## A table of density and longitudinal speed of sound for crystals of space group Cm that contain copper

I ran EAM calculations in LAMMPS for 13 crystals of space group Cm that contain copper, and the table below gives the density and longitudinal speed of sound that came out of them.

```json
[
  {"crystal": "NiCu2Pt", "density (g/cm³)": 13.476, "longitudinal speed of sound (km/s)": 4.3},
  {"crystal": "Co2CuPt", "density (g/cm³)": 13.162, "longitudinal speed of sound (km/s)": 4.4},
  {"crystal": "Cu3AgPt", "density (g/cm³)": 12.319, "longitudinal speed of sound (km/s)": 3.6},
  {"crystal": "Cu4AgPt", "density (g/cm³)": 11.831, "longitudinal speed of sound (km/s)": 3.4},
  {"crystal": "CoCu5Pt", "density (g/cm³)": 11.584, "longitudinal speed of sound (km/s)": 4.4},
  {"crystal": "NiCuAgPd", "density (g/cm³)": 9.957, "longitudinal speed of sound (km/s)": 4.3},
  {"crystal": "Co2CuAg", "density (g/cm³)": 9.170, "longitudinal speed of sound (km/s)": 4.6},
  {"crystal": "Co3NiCu2", "density (g/cm³)": 8.874, "longitudinal speed of sound (km/s)": 5.2},
  {"crystal": "CoCu", "density (g/cm³)": 8.868, "longitudinal speed of sound (km/s)": 4.9},
  {"crystal": "CoNi4Cu", "density (g/cm³)": 8.851, "longitudinal speed of sound (km/s)": 5.3},
  {"crystal": "Co2Ni3Cu", "density (g/cm³)": 8.850, "longitudinal speed of sound (km/s)": 5.4},
  {"crystal": "Co4NiCu5", "density (g/cm³)": 8.843, "longitudinal speed of sound (km/s)": 5.0},
  {"crystal": "Ti2Al3Cu", "density (g/cm³)": 4.085, "longitudinal speed of sound (km/s)": 5.4}
]
```

Of all the crystals in the table, NiCu2Pt has the highest density, at 13.476 g/cm³, while Ti2Al3Cu has the lowest, at 4.085 g/cm³. The density tends to move opposite to the longitudinal speed of sound, in the sense that crystals whose longitudinal speed of sound is higher mostly have a lower density. NiCu2Pt and Cu4AgPt go against the trend. With a longitudinal speed of sound of 4.3 km/s, NiCu2Pt lies above Cu4AgPt at 3.4 km/s, while its density is higher, at 13.476 g/cm³ against 11.831 g/cm³. Averaged over the 5 crystals that contain platinum, the density is 12.474 g/cm³, compared with 8.437 g/cm³ for the rest.